For each of 12 crystals of three elements, the table records the Debye temperature, shear modulus and band gap as calculated with LDA in CP2K 2026.2.

```
crystal    structure  elastic Debye temperature (K)  shear modulus (GPa)  band gap (eV)
Ca3PCl3        Pm-3m                         404.44                 31.6           1.58
In4SbAs3       P-43m                         229.35                 25.9           0.00
Ni3Sn2Bi2         Cm                         251.47                 42.4           0.00
ZnCd2Se3        Imm2                         214.63                 20.4           0.54
Sc3BBi         Pm-3m                         415.60                 70.6           0.00
ZnGeSe2         R-3m                         292.73                 35.4           0.00
Cr3GaN         Pm-3m                         633.92                132.1           0.00
In4Sb3P         Pmm2                         219.21                 24.5           0.00
Cd2AsP3           C2                         282.05                 28.1           0.57
SiGe2Sn        P-4m2                         347.39                 47.4           0.19
Pb2SeS        P4/nmm                         222.71                 33.4           0.00
Sc3AlN4        P-43m                         545.18                 51.0           2.50
```

Crystals with a higher Debye temperature tend to have a higher shear modulus as well, although the relation is not strict. Compared with Ni3Sn2Bi2, Ca3PCl3 has the higher Debye temperature (404.44 K against 251.47 K) and yet the lower shear modulus (31.6 GPa against 42.4 GPa).